## Results for crystals of space group C2/m that contain bismuth: band gap, density and mean nearest-neighbour distance

CP2K was used with PBE to calculate the band gap, density and mean nearest-neighbour distance of 10 crystals of space group C2/m that contain bismuth. The table gives the results.

| crystal | band gap (eV) | density (g/cm³) | mean nearest-neighbour distance (Å) |
|---|---|---|---|
| Li3Al2Bi2 | 0.000 | 4.90 | 2.8473 |
| Bi4TeSeO4 | 0.000 | 9.01 | 2.5671 |
| Bi | 0.000 | 10.15 | 3.2135 |
| BaBiO3 | 0.000 | 7.46 | 2.3142 |
| ScBiN2 | 0.442 | 8.06 | 2.2844 |
| Sr4NbBiO8 | 0.471 | 5.43 | 2.2027 |
| K4AgAuBi2 | 0.861 | 4.89 | 3.2433 |
| Ba2BiSbO6 | 1.341 | 6.98 | 2.2330 |
| Ti3Bi4O12 | 1.742 | 7.63 | 2.0148 |
| NaSn2BiO6 | 1.865 | 5.46 | 2.0848 |

The mean nearest-neighbour distance tends to fall as the band gap rises. It is mostly smaller where the band gap is larger. K4AgAuBi2 is an exception. Its band gap is larger than that of BaBiO3, 0.861 eV against 0.000 eV. Yet its mean nearest-neighbour distance is larger, 3.2433 Å against 2.3142 Å.